## Defect formation energy, outward shift of the neighbours and maximum shift of a host atom in a set of point defects in crystals that contain manganese

For 14 point defects in crystals that contain manganese, the table gives the defect formation energy, outward shift of the neighbours and maximum shift of a host atom. These values come from calculations with PBE, carried out in Quantum ESPRESSO 7.5.

\begin{tabular}{lrrrrr}
\hline
crystal & crystal structure & defect & defect formation energy (eV) & mean outward shift of neighbours (Å) & max. shift of a host atom (Å) \\
\hline
V2Mn2O7 & C2/m & O vacancy (2-fold site), cell of 32 atoms & 3.966 & 0.4 & 0.444 \\
SrMn2As2 & P-3m1 & As vacancy, −1.6\% biaxial strain in the (0001) plane, cell of 29 atoms & 3.443 & -0.1 & 0.368 \\
MnSiO4 & Cmmm & O vacancy (next to 1 Mn and 2 Si), cell of 35 atoms & 3.148 & 0.2 & 0.360 \\
Sr2MnO4 & I4/mmm & Mn vacancy, cell of 27 atoms & 8.252 & 0.2 & 0.302 \\
Li2MgMn3O8 & R-3m & Mn vacancy, cell of 27 atoms & 8.755 & 0.2 & 0.277 \\
Mn2In2O7 & Fd-3m & O vacancy (2-fold site), cell of 43 atoms & 2.647 & 0.0 & 0.229 \\
CaMnSi & P4/nmm & Ca vacancy, cell of 23 atoms & 2.407 & 0.0 & 0.154 \\
K3Mn2Cl7 & I4/mmm & K vacancy (12-fold site), cell of 23 atoms & 3.311 & 0.0 & 0.124 \\
Mg2Mn2N & P4/mmm & Mn vacancy (10-fold site), cell of 29 atoms & 1.455 & 0.0 & 0.082 \\
MnPd & P4/mmm & Mn-on-Pd antisite, cell of 32 atoms & 1.821 & 0.0 & 0.063 \\
Mn3Zn2O8 & P6\_3mc & O vacancy (next to 3 Mn), cell of 25 atoms & 3.315 & 0.0 & 0.045 \\
MnPt & P4/mmm & Pt-on-Mn antisite, cell of 32 atoms & -0.438 & 0.0 & 0.043 \\
Nb2MnCoSb2 & R3m & Mn-on-Co antisite, cell of 24 atoms & 1.095 & 0.0 & 0.031 \\
MnAuSn & half-Heusler & Sn vacancy, cell of 23 atoms & 2.226 & 0.0 & 0.024 \\
\hline
\end{tabular}

As a rule, though not a strict one, the crystals with a higher defect formation energy are also those with a larger maximum shift of a host atom. The tendency does not always hold. For the O vacancy in Mn3Zn2O8 the defect formation energy is 3.315 eV, for the Ca vacancy in CaMnSi it is 2.407 eV. The maximum shift of a host atom of the O vacancy in Mn3Zn2O8 is 0.045 Å, which is smaller than the 0.154 Å of the Ca vacancy in CaMnSi. All defects here are neutral. Their energies are given for atoms exchanged with the pure elements.